# Table of formation energy, band gap and mean nearest-neighbour distance for crystals that contain cadmium

Below are 11 crystals that contain cadmium. For each, the formation energy, band gap and mean nearest-neighbour distance were calculated. The calculations used PBE+D3(BJ) in GPAW.

```json
[
  {"crystal": "TiCdCl2O2", "structure": "Pmm2", "formation energy (eV/atom)": -1.89, "band gap (eV)": 2.14, "mean nearest-neighbour distance (Å)": 2.1602},
  {"crystal": "ZnCd2I6", "structure": "P-3m1", "formation energy (eV/atom)": -0.84, "band gap (eV)": 1.78, "mean nearest-neighbour distance (Å)": 2.9473},
  {"crystal": "CdSnS3", "structure": "R-3", "formation energy (eV/atom)": -0.57, "band gap (eV)": 0.54, "mean nearest-neighbour distance (Å)": 2.5350},
  {"crystal": "CdPbTeSe", "structure": "Pmm2", "formation energy (eV/atom)": -0.28, "band gap (eV)": 0.49, "mean nearest-neighbour distance (Å)": 2.7861},
  {"crystal": "K2CdH2Br2", "structure": "P4/mmm", "formation energy (eV/atom)": -0.88, "band gap (eV)": 0.40, "mean nearest-neighbour distance (Å)": 2.5846},
  {"crystal": "ZnCdAsI", "structure": "P3m1", "formation energy (eV/atom)": -0.32, "band gap (eV)": 0.22, "mean nearest-neighbour distance (Å)": 2.5943},
  {"crystal": "CdAsTe3", "structure": "C2/m", "formation energy (eV/atom)": 0.02, "band gap (eV)": 0.00, "mean nearest-neighbour distance (Å)": 2.6477},
  {"crystal": "CdSiN2", "structure": "R3m", "formation energy (eV/atom)": -0.14, "band gap (eV)": 0.00, "mean nearest-neighbour distance (Å)": 1.8349},
  {"crystal": "CdSiN2", "structure": "P-6m2", "formation energy (eV/atom)": 0.98, "band gap (eV)": 0.00, "mean nearest-neighbour distance (Å)": 1.9469},
  {"crystal": "Ca2CdSnH8", "structure": "P4mm", "formation energy (eV/atom)": -0.12, "band gap (eV)": 0.00, "mean nearest-neighbour distance (Å)": 2.0578},
  {"crystal": "MgCdAsCl", "structure": "P-6m2", "formation energy (eV/atom)": -0.66, "band gap (eV)": 0.00, "mean nearest-neighbour distance (Å)": 2.6231}
]
```

Where the formation energy is higher, the band gap is mostly smaller. CdPbTeSe and MgCdAsCl break the tendency. With -0.28 eV/atom, the formation energy of CdPbTeSe is higher than the -0.66 eV/atom of MgCdAsCl. Its band gap, 0.49 eV, is larger than the 0.00 eV of MgCdAsCl. The formation energy is highest for CdSiN2 (P-6m2) and lowest for TiCdCl2O2. The values are 0.98 eV/atom and -1.89 eV/atom.

Whether all of these crystals can be made is not shown by such calculations. Some have never been more than hypothetical.